Density of states near the Fermi level, outward shift of the neighbours and maximum shift of a host atom of titanium vacancies

Each row gives the calculated density of states near the Fermi level, outward shift of the neighbours and maximum shift of a host atom of one of 10 titanium vacancies (PBEsol, VASP).

```
crystal   crystal structure                                                 defect  DOS within 0.4 eV of the Fermi level (states/eV per atom)  mean outward shift of neighbours (Å)  max. shift of a host atom (Å)
Ti2CN                P4/mmm     Ti vacancy (next to 2 C and 4 N), cell of 31 atoms                                                        0.2                                  0.07                          0.075
HfTi5N6                P2/m             Ti vacancy (site 3 of 3), cell of 23 atoms                                                        0.4                                  0.08                          0.104
Ti2GeC             P6_3/mmc                           Ti vacancy, cell of 31 atoms                                                        0.4                                  0.07                          0.070
Ti3NbO8                Cmmm             Ti vacancy (site 1 of 2), cell of 23 atoms                                                        0.5                                  0.17                          0.248
Ti2NbAl5               Pmm2  Ti vacancy (next to 10 Al and 2 Ti), cell of 31 atoms                                                        0.6                                 −0.02                          0.095
Ti3TaSi4               Pmmm             Ti vacancy (site 3 of 3), cell of 31 atoms                                                        0.6                                 −0.07                          0.118
HfTi7Si8               Fmmm             Ti vacancy (site 2 of 4), cell of 31 atoms                                                        0.6                                 −0.05                          0.178
Ti5Ge3             P6_3/mcm             Ti vacancy (8-fold site), cell of 31 atoms                                                        0.8                                 −0.06                          0.094
Ti3Al4Co               P3m1             Ti vacancy (site 2 of 3), cell of 31 atoms                                                        0.9                                 −0.03                          0.486
TiPt                   Pmma                           Ti vacancy, cell of 31 atoms                                                        1.0                                 −0.06                          0.298
```

At the extremes of outward shift of the neighbours stand the Ti vacancy in Ti3NbO8 with 0.17 Å and the Ti vacancy in Ti3TaSi4 with −0.07 Å. Where the density of states near the Fermi level is higher, the outward shift of the neighbours tends to be smaller. Compare the Ti vacancy in Ti3Al4Co and the Ti vacancy in Ti3TaSi4: the density of states near the Fermi level is 0.9 states/eV per atom against 0.6 states/eV per atom, so higher for the Ti vacancy in Ti3Al4Co, but the outward shift of the neighbours of the Ti vacancy in Ti3Al4Co, −0.03 Å, is larger than the −0.07 Å of the Ti vacancy in Ti3TaSi4.